This table covers 7 point defects in crystals that contain molybdenum. For each crystal it gives the density of states near the Fermi level and maximum atomic spin moment. The values come from calculations with r2SCAN, run in VASP. The crystal structures had been relaxed beforehand with a different method, PBE+D3(BJ).

| crystal | crystal structure | defect | DOS within 0.4 eV of the Fermi level (states/eV per atom) | max. spin moment of an atom (μB) |
|---|---|---|---|---|
| VMoTe2S2 | P-6m2 | In-doped, cell of 24 atoms | 0.41 | 1.2 |
| VMoSeS3 | P3m1 | 8.33% P | 0.18 | 1.1 |
| VMoS4 | P-3m1 | 4.17% P | 0.20 | 1.0 |
| TiMoTeS3 | P3m1 | S vacancy (site 2 of 3), cell of 23 atoms | 0.27 | 0.0 |
| VMoSe3S | P3m1 | 16.7% P, −1% biaxial strain in the (0001) plane | 0.18 | 0.9 |
| VMoSe2S2 | P3m1 | Se vacancy (next to 3 Mo), cell of 23 atoms | 0.22 | 0.9 |
| ZrMoS4 | P-6m2 | V-doped, cell of 24 atoms | 0.18 | 1.0 |

In this table, the density of states near the Fermi level and the maximum atomic spin moment show no clear relation. 3 crystals in the table contain selenium. Their mean density of states near the Fermi level is 0.19 states/eV per atom. The mean for the other crystals is 0.27 states/eV per atom.